Results for films with (010) faces: surface energy and mean nearest-neighbour distance

Below are 15 films with (010) faces with their surface energy and mean nearest-neighbour distance, as calculated in UPET 0.3.1 with PET-OMAD-S.

| crystal | crystal structure | film | surface energy (J/m²) | mean nearest-neighbour distance (Å) |
|---|---|---|---|---|
| Ta3CN2(010) | Imm2 | 13.5 Å | 3.5 | 2.0536 |
| ZrNb3(010) | Cmmm | 12.0 Å | 1.8 | 2.8045 |
| Ge2Sn3Pb(010) | Imm2 | 6.7 Å | 0.7 | 2.7487 |
| BaSnS2(010) | P2_1/c | 5.9 Å | 0.2 | 2.6711 |
| Si5SnC2(010) | Cm | 7.1 Å | 1.2 | 2.0062 |
| Zn2Cd2TeSe3(010) | Cm | 10.5 Å | 0.2 | 2.4937 |
| NaCd(010) | Pmmn | 5.2 Å | 0.3 | 3.0282 |
| SrSnO2(010) | P2_1/m | 4.4 Å | 0.3 | 2.1227 |
| ScCu(010) | Cmcm | 19.8 Å | 1.1 | 2.6311 |
| Bi3SbTe3Se3(010) | Cm | 4.2 Å | 0.3 | 2.6978 |
| Li2O(010) | Pnma | 6.2 Å | 0.8 | 1.8578 |
| VMo3(010) | Cmmm | 6.6 Å | 3.0 | 2.6098 |
| Ta2W(010) | Fmmm | 6.9 Å | 2.8 | 2.7302 |
| HfTiSi2(010) | Pmn2_1 | 13.3 Å | 2.6 | 2.5000 |
| TiIrSi2(010) | Pmc2_1 | 14.0 Å | 1.6 | 2.3979 |

The 4 crystals that contain tin have a mean surface energy of 0.6 J/m², the others one of 1.6 J/m². There is no clear pattern linking the mean nearest-neighbour distance to the surface energy in this table.